### Calculated mean nearest-neighbour distance and elastic constant C13 of crystals of three elements

In the following table I have gathered the mean nearest-neighbour distance and elastic constant C13 of 11 crystals of three elements, which were obtained from PBEsol calculations carried out in the unnamed plane-wave code.

| crystal | structure | mean nearest-neighbour distance (Å) | C13 (GPa) |
|---|---|---|---|
| In3NiAg | P3m1 | 2.688 | 49.76 |
| TiMoGe | P-62m | 2.577 | 132.89 |
| LiTiO2 | R-3m | 2.053 | 51.36 |
| BeGeN2 | I-42d | 1.791 | 139.51 |
| Ag6TeO6 | R-3 | 2.047 | 62.19 |
| CuPbAs | P4_2/mmc | 2.481 | 35.41 |
| TaNb3P4 | R-3m | 2.505 | 156.49 |
| Al2CoW | P4/mmm | 2.506 | 167.78 |
| Al2RuMo5 | P-4m2 | 2.511 | 130.60 |
| NbVC | P3m1 | 2.076 | 124.70 |
| LuScO3 | R-3c | 2.006 | 77.43 |

Comparing the mean nearest-neighbour distance with the elastic constant C13, no clear relation between the two can be seen for these crystals. Of all the crystals in the table, Al2CoW has the highest elastic constant C13 at 167.78 GPa, while CuPbAs has the lowest elastic constant C13 at 35.41 GPa.